### Minimum direct gaps of crystals that contain arsenic

For 7 crystals that contain arsenic, the minimum direct gaps were calculated with vdW-DF-cx, using Quantum ESPRESSO 7.5. The results are given in the following table. Structural relaxation had been carried out earlier with PBEsol, not with the method of these calculations. The mean atomic mass requires no calculation of the kind described here. It is fixed by the formula.

| crystal | mean atomic mass (u) | minimum direct gap (eV) |
|---|---|---|
| AlAsO4 (P3_121) | 27.7 | 4.2 |
| KAsF6 (R-3m) | 28.5 | 5.0 |
| Al2BSbAs2 (Imm2) | 56.1 | 1.4 |
| SrMg2As2 (P-3m1) | 57.2 | 1.7 |
| Al2GaSbAs2 (Imm2) | 65.9 | 1.1 |
| Al2InSbAs2 (Imm2) | 73.4 | 0.6 |
| RuAs2 (Pnnm) | 83.6 | 0.8 |

As a tendency, the crystals whose minimum direct gap is larger show a lower mean atomic mass. Compared with AlAsO4, KAsF6 has a larger minimum direct gap, 5.0 eV against 4.2 eV. Its mean atomic mass, however, is higher: 28.5 u against 27.7 u. Of the crystals listed, 3 contain antimony. Their mean minimum direct gap is 1.0 eV, while that of the others is 2.9 eV.

These results say nothing about whether every crystal listed can be synthesised. Several exist only on paper.